A comparison of density of states near the Fermi level, distance to the site's neighbours and change in volume per atom across point defects in crystals that contain nitrogen

The table below lists the density of states near the Fermi level, distance to the site's neighbours and change in volume per atom of 7 point defects in crystals that contain nitrogen, all calculated with optB88-vdW in CP2K 2026.2.

```
crystal	crystal structure	defect	DOS within 0.4 eV of the Fermi level (states/eV per atom)	mean distance to neighbours (Å)	change in volume (%)
Ti2NbCN2	Imm2	25% P	0.382	2.433	10.46
Al3Ga3PN5	P3m1	Pb-doped, cell of 36 atoms	0.095	2.485	4.13
Ca2N	R-3m	25% C	0.420	2.484	4.04
Zr5HfN6	P-6m2	16.7% C	0.271	2.302	1.34
VCrWN3	P3m1	16.7% C	0.554	2.112	0.21
ScN	rock salt	12.5% Hf	0.107	2.225	-0.05
ZrHf2CN2	I4mm	25% Ti	0.297	2.258	-2.22
```

Ti2NbCN2 with 25% P comes out with the largest change in volume per atom in the table, 10.46 %, whilst ZrHf2CN2 with 25% Ti has the smallest change in volume per atom, -2.22 %. The data suggest that the distance to the site's neighbours tends to increase with the change in volume per atom, even if not every crystal follows this. VCrWN3 with 16.7% C goes against this. Its change in volume per atom is larger than that of ZrHf2CN2 with 25% Ti (0.21 % against -2.22 %), yet its distance to the site's neighbours is smaller (2.112 Å against 2.258 Å).